The table below lists the substitution energy and density of states near the Fermi level of 9 point defects in crystals that contain iridium, all calculated with r2SCAN in the unnamed code.

```
crystal,crystal structure,defect,substitution energy (eV),DOS within 0.4 eV of the Fermi level (states/eV per atom)
ThIr3B2,P6/mmm,"Pd-doped, cell of 36 atoms",0.6,0.353
Ba2IrO4,I4/mmm,"Al-doped, cell of 35 atoms",-6.3,0.426
IrRuSi2,P4/mmm,"Ni-doped, cell of 32 atoms",-0.4,0.535
IrSn2,fluorite,"Bi-doped, cell of 24 atoms",0.6,0.409
IrO2,P4_2/mnm,"Be-doped, cell of 24 atoms",-2.2,0.430
LaGa2PtIr,Cmme,"Zn-doped, cell of 30 atoms",0.9,0.458
ThGaIr,P-62m,"Ru-doped, cell of 27 atoms",1.0,0.599
BaGa6Ir,P4/mmm,"K-doped, cell of 32 atoms",1.7,0.375
NbIr,P4/mmm,"V-doped, cell of 32 atoms",0.1,0.795
```

No clear connection between the density of states near the Fermi level and the substitution energy emerges from these data. In this set, no crystal exceeds V-doped NbIr in density of states near the Fermi level (0.795 states/eV per atom), and none falls below Pd-doped ThIr3B2 (0.353 states/eV per atom). Compare Al-doped Ba2IrO4 and Be-doped IrO2: the density of states near the Fermi level is 0.426 states/eV per atom and 0.430 states/eV per atom, nearly identical, whereas the substitution energy is −6.3 eV and −2.2 eV.

All defects considered here are neutral. Their energies are given for atoms exchanged with the pure elements.